The following change in volume per atom and distance to the site's neighbours of 9 point defects in crystals that contain nitrogen were calculated with UPET at the PET-MAD-S 1.6 level.

| crystal | crystal structure | defect | change in volume (%) | mean distance to neighbours (Å) |
|---|---|---|---|---|
| NbMoCN | P3m1 | O-doped, cell of 36 atoms | −0.19 | 2.2892 |
| Hf3Ti2N5 | R-3m | 6.67% C | 0.50 | 2.2552 |
| Sc3InN4 | Cmmm | Al-doped, cell of 32 atoms | −2.25 | 2.1505 |
| TiNbCN | I-4m2 | 12.5% B | 0.80 | 2.1913 |
| ZrHf3N4 | Imm2 | 16.7% Bi | 5.44 | 2.4592 |
| In3TlN4 | P3m1 | 6.25% Si | 3.64 | 2.4575 |
| NbN | NiAs type | F-doped, cell of 36 atoms | 0.86 | 2.3247 |
| Ta3Nb3V2N8 | P3m1 | 4.17% B | 0.63 | 2.2451 |
| TiMo3CN3 | P3m1 | 25% F | 5.28 | 2.4422 |

- Among these crystals, the largest change in volume per atom belongs to ZrHf3N4 with 16.7% Bi and the smallest change in volume per atom to Al-doped Sc3InN4.
- As a rule, though not strictly, distances to the site's neighbours and changes in volume per atom rise together in this table.
- The tendency does not hold for O-doped NbMoCN and TiNbCN with 12.5% B. With a larger distance to the site's neighbours (2.2892 Å against 2.1913 Å), O-doped NbMoCN still has a smaller change in volume per atom (−0.19 % against 0.80 %).